Point defects in crystals that contain aluminium: defect formation energy and density of states near the Fermi level

The following values of defect formation energy and density of states near the Fermi level were calculated for 11 point defects in crystals that contain aluminium with LDA, using GPAW 26.7.0.

```
crystal,crystal structure,defect,defect formation energy (eV),DOS within 0.4 eV of the Fermi level (states/eV per atom)
Ti3NbAl2C2,P3m1,"Al-on-C antisite (next to 3 Nb and 3 Ti), cell of 32 atoms",6.20,0.41
TiTaAl6,Cmmm,"Al vacancy (site 2 of 3), +1.5% biaxial strain in the (001) plane, cell of 31 atoms",2.80,0.44
TiNb2Al9,C2/m,"Ti-on-Nb antisite, cell of 24 atoms",0.03,0.32
HfAl2W3C2,P3m1,"W-on-Hf antisite, cell of 32 atoms",1.47,0.46
Al4Ni2AgRu,P4/mmm,"Ni vacancy (site 1 of 2), cell of 31 atoms",1.21,0.43
MgAl2,P-3m1,"Mg vacancy, cell of 26 atoms",0.87,0.39
Ta2NbAl9,C2/m,"N interstitial, cell of 37 atoms",0.08,0.22
Al2CoCu,P4/mmm,"Cu-on-Al antisite, cell of 32 atoms",0.95,0.45
AlRe2B2,Cmmm,"B vacancy, cell of 24 atoms",-0.71,0.30
AlAg,WC type,"Al-on-Ag antisite, cell of 36 atoms",0.67,0.29
Hf2Al3Au,R-3m,"Hf-on-Al antisite, cell of 24 atoms",1.27,0.64
```

Of the crystals listed, the Hf-on-Al antisite in Hf2Al3Au has the highest density of states near the Fermi level (0.64 states/eV per atom) and the N interstitial in Ta2NbAl9 the lowest density of states near the Fermi level (0.22 states/eV per atom). In most cases, a higher density of states near the Fermi level goes with a higher defect formation energy. The tendency does not hold for the Cu-on-Al antisite in Al2CoCu and the Al-on-C antisite in Ti3NbAl2C2. Although the Cu-on-Al antisite in Al2CoCu has the higher density of states near the Fermi level, 0.45 states/eV per atom compared with 0.41 states/eV per atom, its defect formation energy of 0.95 eV is lower than the 6.20 eV of the Al-on-C antisite in Ti3NbAl2C2. The tendency also fails for the Ti-on-Nb antisite in TiNb2Al9 relative to the Al-on-Ag antisite in AlAg. With a higher density of states near the Fermi level of 0.32 states/eV per atom compared with 0.29 states/eV per atom, the Ti-on-Nb antisite in TiNb2Al9 nevertheless shows a lower defect formation energy, 0.03 eV against 0.67 eV.